The table lists the density and volume per atom of 9 crystals of two elements, as calculated with PBEsol+D4 in the unnamed plane-wave code. Mean atomic masses are taken from the chemical formula and are not results of the calculations.

| crystal | structure | density (g/cm³) | volume per atom (Å³) | mean atomic mass (u) |
|---|---|---|---|---|
| Al2O3 | P-3m1 | 3.0 | 11.35 | 20.39 |
| CdF2 | fluorite | 6.5 | 12.86 | 50.14 |
| MoSi2 | P6_222 | 6.5 | 13.01 | 50.71 |
| FePt | P4/mmm | 15.7 | 13.23 | 125.46 |
| La2O3 | P-3m1 | 6.9 | 15.74 | 65.16 |
| SnO | P4/nmm | 6.4 | 17.41 | 67.35 |
| PtSe2 | CdI2 type | 9.6 | 20.27 | 117.67 |
| PdTe2 | CdI2 type | 8.6 | 23.25 | 120.54 |
| In3Se | Cu3Au type | 7.1 | 24.67 | 105.86 |

A volume per atom of 24.67 Å³ is calculated for In3Se, the largest value in the table. The smallest, 11.35 Å³, belongs to Al2O3. Crystals with a higher mean atomic mass tend to have a larger volume per atom as well. This does not hold for FePt and In3Se. The mean atomic mass of FePt is higher, 125.46 u against 105.86 u, while its volume per atom is smaller, 13.23 Å³ against 24.67 Å³.